The table below lists the mean nearest-neighbour distance, work function, band gap and density of states near the Fermi level of 9 films that contain titanium, which I calculated with r2SCAN+rVV10 in the unnamed plane-wave code.

| crystal | crystal structure | film | mean nearest-neighbour distance (Å) | work function (eV) | band gap (eV) | DOS within 0.2 eV of the Fermi level (states/eV per atom) |
|---|---|---|---|---|---|---|
| Ti3Al2Mo(11-20) | P-3m1 | 8.9 Å | 2.67 | 4.68 | 0.0 | 0.901 |
| Ti2CoNi2Si4(11-20) | P3m1 | 3.8 Å | 2.26 | 4.38 | 0.0 | 0.688 |
| HfTiSi2Ge2(110) | F222 | 8.6 Å | 2.53 | 4.19 | 0.0 | 0.533 |
| Hf2TiC3(110) | I4/mmm | 9.1 Å | 2.20 | 4.16 | 0.0 | 0.142 |
| Ti2In5(100) | P4/mbm | 14.9 Å | 2.91 | 3.95 | 0.0 | 0.815 |
| TiSi(100) | Cmmm | 7.2 Å | 2.63 | 3.92 | 0.0 | 0.620 |
| Ti2BC(100) | P2_1/m | 8.7 Å | 2.01 | 3.22 | 0.0 | 0.332 |
| ZrTi5N6(100) | C2/m | 12.8 Å | 2.09 | 2.92 | 0.0 | 0.429 |
| ZrHfTiN3(010) | Imm2 | 6.7 Å | 2.15 | 2.40 | 0.0 | 0.325 |

If we sort the table by mean nearest-neighbour distance, Ti2BC(100) comes at one end with 2.01 Å and Ti2In5(100) at the other with 2.91 Å. Broadly, I see density of states near the Fermi level and mean nearest-neighbour distance rising and falling together here, in the sense that a higher density of states near the Fermi level tends to come with a larger mean nearest-neighbour distance. Not every pair fits. For Ti2BC(100) and Hf2TiC3(110) the density of states near the Fermi level is 0.332 states/eV per atom and 0.142 states/eV per atom, the mean nearest-neighbour distance 2.01 Å and 2.20 Å, so Ti2BC(100) has the smaller mean nearest-neighbour distance in spite of its higher density of states near the Fermi level.